The table below lists the minimum optical phonon frequency, maximum zone-centre phonon frequency without LO shift and formation energy of 14 crystals of space group P3m1, calculated with r2SCAN in the unnamed code.

| crystal | min. optical phonon at Γ (cm⁻¹) | max. phonon at Γ, no LO shift (cm⁻¹) | formation energy (eV/atom) |
|---|---|---|---|
| GeSnPb4 | 19.2 | 167.2 | 0.19 |
| ZnHgTeSe | 24.2 | 174.2 | -0.39 |
| Ge3Sn | 47.7 | 271.3 | 0.07 |
| AlGa2Sb3 | 31.3 | 328.6 | -0.24 |
| SiSn | 42.7 | 351.0 | 0.16 |
| Si11Sn | 53.0 | 501.2 | 0.08 |
| WMoB | 175.6 | 692.2 | -0.17 |
| InBP2 | 88.7 | 711.3 | 0.08 |
| YGa2N3 | 65.0 | 717.6 | -0.80 |
| AlBPN | 193.4 | 832.6 | -0.87 |
| MgGeN2 | 166.0 | 838.1 | -0.50 |
| NbSi4C5 | 47.8 | 882.9 | -0.16 |
| Si4GeC5 | 138.3 | 931.7 | -0.21 |
| GeSnC4 | 89.3 | 1151.5 | 1.13 |

On the whole, the minimum optical phonon frequency tended to be higher where the maximum zone-centre phonon frequency without LO shift was higher. NbSi4C5 and WMoB went against the tendency. The maximum zone-centre phonon frequency without LO shift was higher for NbSi4C5 (882.9 cm⁻¹) than for WMoB (692.2 cm⁻¹), while the minimum optical phonon frequency of NbSi4C5 (47.8 cm⁻¹) was lower than that of WMoB (175.6 cm⁻¹). Of the crystals in the table, AlBPN had the highest minimum optical phonon frequency (193.4 cm⁻¹) and GeSnPb4 the lowest minimum optical phonon frequency (19.2 cm⁻¹).